### Results for crystals of space group F-43m, formation energy, density and mean nearest-neighbour distance

The table lists formation energy, density and mean nearest-neighbour distance for 12 crystals of space group F-43m, all calculated with PET-OMat-S in UPET. Not all of these crystals are known to be makeable, and calculations like these cannot tell. Some are paper crystals only.

```
crystal   formation energy (eV/atom)  density (g/cm³)  mean nearest-neighbour distance (Å)
V4GaS8                         -0.92             3.83                                2.295
ScHfCo4                        -0.36             9.50                                2.559
GaNiCuPd                       -0.32             9.53                                2.566
AlFeNiRu                       -0.30             7.96                                2.542
MnInNiPt                       -0.25            11.44                                2.713
MnCoNiGe                       -0.21             8.48                                2.498
Li2InTl                        -0.17             6.26                                3.061
TiPt4Mo                        -0.15            15.45                                2.745
NaNdMgHg                       -0.15             6.10                                3.260
LaCeOs4                        -0.15            15.15                                2.875
CuAgPdSn                       -0.14             9.84                                2.791
NiCuIrRu                        0.28            13.20                                2.570
```

- Set side by side, mean nearest-neighbour distance and formation energy mostly move in the same direction, a larger mean nearest-neighbour distance going with a higher formation energy.
- Not every pair follows the tendency. The mean nearest-neighbour distance of Li2InTl is larger than that of NiCuIrRu (3.061 Å versus 2.570 Å), while its formation energy of -0.17 eV/atom is lower than the 0.28 eV/atom of NiCuIrRu.
- Those that contain copper, 3 in number, average a formation energy of -0.06 eV/atom. For the other crystals the mean is -0.30 eV/atom.
- Similar mean nearest-neighbour distance does not mean similar formation energy here. GaNiCuPd (2.566 Å) and NiCuIrRu (2.570 Å) reach -0.32 eV/atom and 0.28 eV/atom respectively.